Films with (11-20) faces: mean nearest-neighbour distance and surface energy

The table lists mean nearest-neighbour distance and surface energy for 13 films with (11-20) faces, calculated with PET-OMat-S in UPET 0.3.1.

\begin{tabular}{lrrrr}
\hline
crystal & crystal structure & film & mean nearest-neighbour distance (Å) & surface energy (J/m²) \\
\hline
In3NiPd(11-20) & P3m1 & 4.4 Å & 2.7044 & 0.760 \\
AlAg(11-20) & R-3m & 10.2 Å & 2.7654 & 0.838 \\
NiTeSe(11-20) & P3m1 & 3.7 Å & 2.3654 & 0.351 \\
TaAgO3(11-20) & R-3c & 5.5 Å & 1.9677 & 0.509 \\
ThHg2(11-20) & P6\_3/mmc & 9.7 Å & 3.0314 & 0.927 \\
Cd4Te2SeS(11-20) & R3m & 4.4 Å & 2.6377 & 0.160 \\
Ga2InAs3(11-20) & P3m1 & 4.1 Å & 2.4688 & 0.389 \\
Co2Pd(11-20) & CdI2 type & 5.3 Å & 2.4112 & 1.867 \\
MgO(11-20) & wurtzite & 13.2 Å & 1.9650 & 1.351 \\
Si3Ge4C(11-20) & P3m1 & 5.6 Å & 2.2464 & 0.534 \\
Al3InN4(11-20) & P3m1 & 8.0 Å & 1.8880 & 1.631 \\
Hg5Te2S3(11-20) & R3m & 8.8 Å & 2.5612 & 0.035 \\
In2PN(11-20) & P3m1 & 5.7 Å & 2.2321 & 0.547 \\
\hline
\end{tabular}

The largest mean nearest-neighbour distance belongs to ThHg2(11-20) (3.0314 Å), the smallest to Al3InN4(11-20) (1.8880 Å). No clear link between surface energy and mean nearest-neighbour distance appears here.